6 crystals of space group I4/mmm that contain rhenium are listed below with their maximum zone-centre phonon frequency without LO shift, lattice parameter c and mean nearest-neighbour distance. All values were calculated with PBEsol in GPAW 26.7.0.

```
crystal  max. phonon at Γ, no LO shift (cm⁻¹)   c (Å)  mean nearest-neighbour distance (Å)
Re2Si                                   343.8   9.511                                2.550
ZnRe2                                   227.7   8.975                                2.608
AlRe2                                   349.2   9.626                                2.627
ReGe2                                   261.2   8.243                                2.677
Re2Pb                                   196.5  12.047                                2.705
TaRe2                                   199.6   9.397                                2.718
```

Across these crystals, the maximum zone-centre phonon frequency without LO shift does not follow the lattice parameter c in any clear way. For Re2Pb the lattice parameter c is 12.047 Å, the largest lattice parameter c listed. For ReGe2 it is 8.243 Å, the smallest lattice parameter c listed.